We calculated the band gap and minimum optical phonon frequency of 7 crystals of space group P2/m with PBEsol. The calculations were run in Quantum ESPRESSO 7.5, and the results are collected in the table below.

\begin{tabular}{lrr}
\hline
crystal & band gap (eV) & min. optical phonon at Γ (cm⁻¹) \\
\hline
Y2GaInN4 & 1.617 & -47 \\
HfGe3O8 & 1.560 & 110 \\
Y2ScInN4 & 0.716 & 102 \\
PtSnO4 & 0.463 & 127 \\
PtSnTe4 & 0.000 & 29 \\
NaLiO4 & 0.000 & 96 \\
PtSnS4 & 0.000 & 54 \\
\hline
\end{tabular}

The minimum optical phonon frequency ranges from -47 cm⁻¹ for Y2GaInN4 to 127 cm⁻¹ for PtSnO4. The band gap does not follow the minimum optical phonon frequency in any clear way across the crystals listed. For the 3 crystals that contain oxygen, the mean minimum optical phonon frequency comes to 111 cm⁻¹. The remaining crystals give a mean of 34 cm⁻¹.

Where the table below lists a negative phonon frequency, read it as an imaginary frequency. The structure in that row is therefore not stable in this form.